Each row gives defect formation energy and maximum shift of a host atom for one of 9 copper interstitials. The values come from SevenNet-0 calculations in SevenNet 0.13.0.

| crystal | crystal structure | defect | defect formation energy (eV) | max. shift of a host atom (Å) |
|---|---|---|---|---|
| ZrS2 | P2_1/c | Cu interstitial, cell of 25 atoms | −0.204 | 0.105 |
| MgCuSb | half-Heusler | Cu interstitial, cell of 25 atoms | 0.875 | 0.086 |
| GaIn2Sb3 | P3m1 | Cu interstitial, cell of 25 atoms | 0.903 | 0.125 |
| ThSO | P4/nmm | Cu interstitial, cell of 25 atoms | 1.017 | 0.091 |
| GaF3 | R-3c | Cu interstitial, cell of 33 atoms | 2.647 | 0.138 |
| ScAlN2 | P3m1 | Cu interstitial, cell of 37 atoms | 2.647 | 0.175 |
| AlIn2N3 | Cm | Cu interstitial, cell of 37 atoms | 2.872 | 0.653 |
| La2O3 | P-3m1 | Cu interstitial, +2% biaxial strain in the (0001) plane, cell of 31 atoms | 3.308 | 0.293 |
| Zr2HfTiO8 | I-4 | Cu interstitial, cell of 25 atoms | 3.812 | 0.255 |

The maximum shift of a host atom and the defect formation energy tend to increase together in this table. The Cu interstitial in AlIn2N3 and the Cu interstitial in Zr2HfTiO8 go against this tendency. The Cu interstitial in AlIn2N3 has the larger maximum shift of a host atom of the two (0.653 Å against 0.255 Å). Yet its defect formation energy is lower: 2.872 eV against 3.812 eV. The energies below are for neutral defects, with atoms exchanged with the pure elements.